Calculations with HSE06@PBE, run in GPAW, gave the electron affinity, ionisation energy and band gap of 12 films with (0001) faces, which are listed in the table. The calculations started from crystal structures that had been relaxed with PBEsol.

```
crystal,crystal structure,film,electron affinity (eV),ionisation energy (eV),band gap (eV)
CO2(0001),P3_221,7.7 Å,3.05,10.6,7.587
AlGaO3(0001),R-3,13.3 Å,2.37,7.9,5.566
Y3GaO6(0001),–,"10 Å, Ga at the surface",2.12,7.6,5.523
La2O3(0001),P-3m1,6.0 Å,1.26,6.7,5.433
Mg2Pt3O8(0001),R-3m,14.5 Å,4.92,8.0,3.060
SnO2(0001),P3_121,6.3 Å,6.21,9.2,2.986
GaInO3(0001),R-3,4.7 Å,3.67,6.6,2.898
In2O3(0001),–,"10 Å, In at the surface",4.92,7.7,2.812
CaMg2Sb2(0001),–,"8 Å, Mg at the surface",2.06,4.3,2.260
Sr3AlN3(0001),P6_3/m,13.3 Å,2.61,4.2,1.548
CaMg2Bi2(0001),P-3m1,22.8 Å,2.75,4.0,1.242
Rb3Sb(0001),P6_3/mmc,11.1 Å,1.69,2.4,0.753
```

Crystals with a higher ionisation energy mostly had a larger band gap as well. Against this tendency, SnO2(0001) had a higher ionisation energy than Y3GaO6(0001) (9.2 eV against 7.6 eV) but a band gap that was smaller (2.986 eV against 5.523 eV). Likewise, La2O3(0001) had a band gap of 5.433 eV while In2O3(0001) had one of 2.812 eV, which was smaller, even though In2O3(0001) had the higher ionisation energy (7.7 eV against 6.7 eV). In this set, the band gap was largest for CO2(0001), with 7.587 eV, and smallest for Rb3Sb(0001), with 0.753 eV.